# Volume per atom and density calculated for crystals that contain titanium

Using VASP with PBEsol, we calculated the volume per atom and density of 9 crystals that contain titanium. The table summarizes the values. The mean atomic mass in the table is not a result of the calculations. It follows directly from the formula.

<table>
<tr><th>crystal</th><th>structure</th><th>mean atomic mass (u)</th><th>volume per atom (Å³)</th><th>density (g/cm³)</th></tr>
<tr><td>HfTi3Si4</td><td>Pmc2_1</td><td>54.30</td><td>15.112</td><td>6.0</td></tr>
<tr><td>TiGaCu2</td><td>Heusler</td><td>61.17</td><td>13.098</td><td>7.8</td></tr>
<tr><td>TiVO4</td><td>P2_1</td><td>27.13</td><td>10.967</td><td>4.1</td></tr>
<tr><td>HfTi2GeO8</td><td>I-4m2</td><td>39.57</td><td>11.477</td><td>5.7</td></tr>
<tr><td>Hf3TiS4</td><td>Fmm2</td><td>88.95</td><td>16.097</td><td>9.2</td></tr>
<tr><td>Li2TiN2</td><td>P-3m1</td><td>17.95</td><td>8.679</td><td>3.4</td></tr>
<tr><td>Ti2Pb3O7</td><td>I4/mmm</td><td>69.11</td><td>13.120</td><td>8.7</td></tr>
<tr><td>Hf3TiO8</td><td>Amm2</td><td>59.28</td><td>10.531</td><td>9.3</td></tr>
<tr><td>TiTaAlC</td><td>P6_3mc</td><td>66.95</td><td>13.830</td><td>8.0</td></tr>
</table>

The mean atomic mass and the volume per atom mostly move in the same direction. A crystal with a higher mean atomic mass usually also has a larger volume per atom. One exception: TiGaCu2 has a higher mean atomic mass than HfTi3Si4 (61.17 u against 54.30 u), while the volume per atom of TiGaCu2 is smaller (13.098 Å³ against 15.112 Å³). Hf3TiO8 and HfTi2GeO8 likewise go against the tendency. With a mean atomic mass of 59.28 u, Hf3TiO8 is above HfTi2GeO8 at 39.57 u. Even so, the volume per atom of Hf3TiO8 is smaller: 10.531 Å³ against 11.477 Å³. At the upper end of the volume per atom values is Hf3TiS4, with 16.097 Å³. At the lower end is Li2TiN2, with 8.679 Å³.